Below are 15 crystals that contain gallium. Their formation energy and volume per atom come from MACE-MPA-0 calculations carried out in MACE. The formula alone fixes the mean atomic mass, so this column is not a calculated result.

```
crystal               structure  mean atomic mass (u)  formation energy (eV/atom)  volume per atom (Å³)
AlGaIn2Sb2As2              Fmm2                    90                      -0.205                29.633
AlGa2Sb2As                   Cm                    81                      -0.218                27.738
AlGaInSbAs2                  C2                    81                      -0.263                27.403
GaAs                zinc blende                    72                      -0.351                23.628
GaAuTeSe                 P4/mmm                   118                      -0.180                23.231
AlGaInP3                     Pc                    51                      -0.412                22.697
Ga3InP4                    P3m1                    56                      -0.349                22.413
AlGaSe3                     R3c                    67                      -0.578                21.592
LaGa6Pd                  P4/mmm                    83                      -0.546                19.746
Al2GaB3P6                  P3m1                    28                      -0.183                15.946
MnGaNiPt                  F-43m                    95                      -0.412                13.836
YAl2GaN4                   P3m1                    34                      -1.077                12.687
YSc4GaN6                   P2/m                    35                      -1.538                11.829
Sc2GaBN4                   Aem2                    28                      -1.135                10.999
AlGaO3         cubic perovskite                    29                      -1.779                10.226
```

Of all entries, AlGaIn2Sb2As2 has the largest volume per atom (29.633 Å³) and AlGaO3 has the smallest (10.226 Å³). Crystals with a larger volume per atom mostly have a higher formation energy as well. For GaAs and Al2GaB3P6, the volume per atom is 23.628 Å³ and 15.946 Å³, and the formation energy is -0.351 eV/atom and -0.183 eV/atom. Here the crystal with the larger volume per atom has the lower formation energy, against the tendency. The 3 crystals that contain antimony have a mean volume per atom of 28.258 Å³, the others one of 17.402 Å³. Whether every crystal listed here can actually be made is not settled by these calculations, and some are purely hypothetical.